**Table of band gap and volume per atom for crystals of space group Fm-3m**

Values of band gap and volume per atom for 10 crystals of space group Fm-3m are given below. They were computed with VASP 6.6.1 using AM05. The column for mean atomic mass is computed from the formula alone.

\begin{tabular}{lrrr}
\hline
crystal & band gap (eV) & volume per atom (Å³) & mean atomic mass (u) \\
\hline
NiCu7 & 0.00 & 11.2 & 62.9 \\
Cu7Rh & 0.00 & 11.7 & 68.5 \\
Cu7Au & 0.00 & 12.2 & 80.2 \\
Sr2TaGaO6 & 3.95 & 12.3 & 52.2 \\
HfTiGe2O6 & 1.73 & 12.3 & 46.8 \\
V3Cr & 0.00 & 12.4 & 51.2 \\
HfTiSn2O6 & 1.76 & 12.8 & 56.0 \\
Ca6BiSbN2 & 0.28 & 22.6 & 59.9 \\
Cs2YAgCl6 & 3.73 & 30.6 & 67.5 \\
Cs2HfCl6 & 4.25 & 33.8 & 73.0 \\
\hline
\end{tabular}

Crystals with a larger volume per atom tend to have a larger band gap. The tendency does not hold for Ca6BiSbN2 compared with Sr2TaGaO6. Although Ca6BiSbN2 has the larger volume per atom (22.6 Å³, against 12.3 Å³ for Sr2TaGaO6), its band gap of 0.28 eV is smaller than the 3.95 eV of Sr2TaGaO6. For the 3 entries that contain copper, the mean band gap is 0.00 eV. It is 2.24 eV for all other entries.